This table summarizes densities of states near the Fermi level of 6 crystals that contain germanium, as computed at the LDA level with PySCF 2.15.1. Prior to these calculations, the geometries were relaxed using r2SCAN+rVV10. No calculation enters the mean atomic mass, which is fixed by the formula.

| crystal | mean atomic mass (u) | DOS within 0.2 eV of the Fermi level (states/eV per atom) |
|---|---|---|
| GeSnTe2 (P4mm) | 111.6 | 0.39 |
| GaGe2SbTe5 (P3m1) | 108.3 | 0.30 |
| GeTe (P3m1) | 100.1 | 0.15 |
| TaSi3Ge2C2 (P3m1) | 54.3 | 0.36 |
| HfSi3Ge2C2 (P3m1) | 54.0 | 0.28 |
| GeH4 (Cmcm) | 15.3 | 0.13 |

- We find the lowest density of states near the Fermi level for GeH4, 0.13 states/eV per atom, and the highest for GeSnTe2, 0.39 states/eV per atom.
- In general, density of states near the Fermi level and mean atomic mass rise together in this set.
- An exception is TaSi3Ge2C2, whose density of states near the Fermi level of 0.36 states/eV per atom exceeds that of GaGe2SbTe5 (0.30 states/eV per atom), yet whose mean atomic mass (54.3 u) is lower than that of GaGe2SbTe5 (108.3 u).